**Point defects in crystals that contain arsenic: maximum atomic spin moment and density of states near the Fermi level**

Here we have 6 point defects in crystals that contain arsenic. For each one, the maximum atomic spin moment and density of states near the Fermi level were calculated with PBE in GPAW.

```
crystal      crystal structure                                      defect  max. spin moment of an atom (μB)  DOS within 0.4 eV of the Fermi level (states/eV per atom)
MgVAs2                P6_3/mmc                  Au-doped, cell of 32 atoms                             0.872                                                        0.4
NaFeAs                  P4/nmm                  Hf-doped, cell of 24 atoms                             1.872                                                        0.7
Mn2As                   P4/nmm                  Bi-doped, cell of 24 atoms                             3.064                                                        0.7
LiFeAs                  P4/nmm                  Sn-doped, cell of 24 atoms                             1.650                                                        0.6
Fe2As                   P4/nmm  Fe vacancy (9-fold site), cell of 23 atoms                             2.609                                                        0.9
Na4ZnFe3As4               Pmm2                                      25% Pb                             2.564                                                        0.6
```

Put the maximum atomic spin moment next to the density of states near the Fermi level. Where the maximum atomic spin moment is larger, the density of states near the Fermi level is mostly higher as well. Compare Bi-doped Mn2As with the Fe vacancy in Fe2As. The maximum atomic spin moment is 3.064 μB for Bi-doped Mn2As and 2.609 μB for the Fe vacancy in Fe2As. The density of states near the Fermi level is 0.7 states/eV per atom for Bi-doped Mn2As and 0.9 states/eV per atom for the Fe vacancy in Fe2As. So here the trend breaks, since the density of states near the Fermi level of Bi-doped Mn2As is lower. Take the Fe vacancy in Fe2As and Na4ZnFe3As4 with 25% Pb. The maximum atomic spin moment barely differs, 2.609 μB versus 2.564 μB. The density of states near the Fermi level does differ, 0.9 states/eV per atom versus 0.6 states/eV per atom. The Fe vacancy in Fe2As has the highest density of states near the Fermi level here, 0.9 states/eV per atom. Au-doped MgVAs2 has the lowest, 0.4 states/eV per atom.